## Crystals of space group C222 that contain boron compared by Young's modulus, transverse speed of sound, lattice parameter c and longitudinal speed of sound

MACE calculations with MACE-MPA-0 gave the Young's modulus, transverse speed of sound, lattice parameter c and longitudinal speed of sound of the 6 crystals of space group C222 that contain boron in the table.

```
crystal      Young's modulus (GPa)  transverse speed of sound (km/s)  c (Å)  longitudinal speed of sound (km/s)
Ga4B2SbAsP4                   79.5                              2.57  5.137                               4.930
Y2Fe3CoB4                    222.3                              3.85  5.064                               6.588
Y2FeCo3B4                    252.7                              4.07  5.035                               6.746
B6SbAsP4                     187.0                              4.19  4.669                               7.884
Al2B4P5N                     154.2                              4.61  4.588                               8.409
Al2B4PN5                     300.0                              6.05  4.079                              10.761
```

Al2B4PN5 has the highest transverse speed of sound in the table (6.05 km/s), and Ga4B2SbAsP4 has the lowest transverse speed of sound (2.57 km/s). For these crystals, longitudinal speed of sound and transverse speed of sound follow one and the same order without exception.